Films with (010) faces that contain phosphorus: ionisation energy, electron affinity, mean nearest-neighbour distance and band gap

For 10 films with (010) faces that contain phosphorus, ionisation energy, electron affinity, mean nearest-neighbour distance and band gap were computed. The method was PBE, and the program was the unnamed code. The table shows the results.

```
crystal	crystal structure	film	ionisation energy (eV)	electron affinity (eV)	mean nearest-neighbour distance (Å)	band gap (eV)
Ga3As2P(010)	Imm2	12.0 Å	5.0	3.93	2.4121	1.05
Ga4SbAs2P(010)	Cm	10.3 Å	4.9	4.10	2.4477	0.77
In5As2P3(010)	Cm	6.4 Å	5.1	4.43	2.5869	0.66
Al2GaAsP2(010)	Imm2	5.9 Å	5.3	4.92	2.3796	0.35
Al6SbAs3P2(010)	Cm	6.1 Å	5.3	4.45	2.4013	0.85
CoP2(010)	P2_1/c	5.5 Å	5.2	4.82	2.1736	0.37
AlGaIn2P4(010)	Cm	4.0 Å	5.6	3.64	2.3674	1.97
AlGa2P3(010)	Imm2	11.7 Å	5.5	4.32	2.3605	1.18
Ga3Sb2P(010)	Imm2	19.0 Å	4.5	4.27	2.4898	0.23
Al2Ga2AsP3(010)	Cm	7.9 Å	5.5	4.17	2.3666	1.30
```

A larger mean nearest-neighbour distance mostly goes with a lower ionisation energy. Compare AlGaIn2P4(010) and CoP2(010). For AlGaIn2P4(010), the mean nearest-neighbour distance is 2.3674 Å, for CoP2(010) it is 2.1736 Å. So the mean nearest-neighbour distance of AlGaIn2P4(010) is larger. But the ionisation energy of AlGaIn2P4(010), 5.6 eV, is higher than that of CoP2(010), 5.2 eV. AlGaIn2P4(010) has the highest ionisation energy in the table, 5.6 eV. The lowest ionisation energy belongs to Ga3Sb2P(010), with 4.5 eV.